This brief covers 13 crystals that contain silver. The formation energy and density in the table come from my SevenNet-l3i5 calculations in SevenNet 0.13.0.

\begin{tabular}{lrr}
\hline
crystal & formation energy (eV/atom) & density (g/cm³) \\
\hline
MnAg2N2 (P-3m1) & 0.3008 & 8.2 \\
LiAgSnN2 (P-4m2) & 0.2798 & 6.0 \\
Mn2AgAuAs2 (P-4m2) & 0.0558 & 8.9 \\
Ag2Te (P2\_1/c) & -0.0618 & 8.1 \\
Ni2AgSn (Heusler) & -0.0635 & 9.6 \\
Al3CuAg (P3m1) & -0.0732 & 5.0 \\
CuAgGeTe3 (Cm) & -0.0972 & 5.8 \\
Li3Ag (P6\_3/mmc) & -0.1559 & 3.1 \\
Cd2FeAgTe4 (Cm) & -0.1912 & 5.5 \\
In3AgAs2Se2 (P-4m2) & -0.3358 & 5.4 \\
Mg3Ag2P2S (P4/mmm) & -0.5158 & 4.4 \\
K2NbAgS4 (Fddd) & -1.0206 & 2.9 \\
KAgF3 (cubic perovskite) & -1.9082 & 4.0 \\
\hline
\end{tabular}

Ni2AgSn has the highest density here (9.6 g/cm³), while K2NbAgS4 has the lowest (2.9 g/cm³). Where the density is higher, the formation energy is usually higher too. I note an exception in Ni2AgSn and LiAgSnN2. The density is 9.6 g/cm³ for Ni2AgSn and 6.0 g/cm³ for LiAgSnN2, and the formation energy is -0.0635 eV/atom and 0.2798 eV/atom, so the formation energy of Ni2AgSn is lower.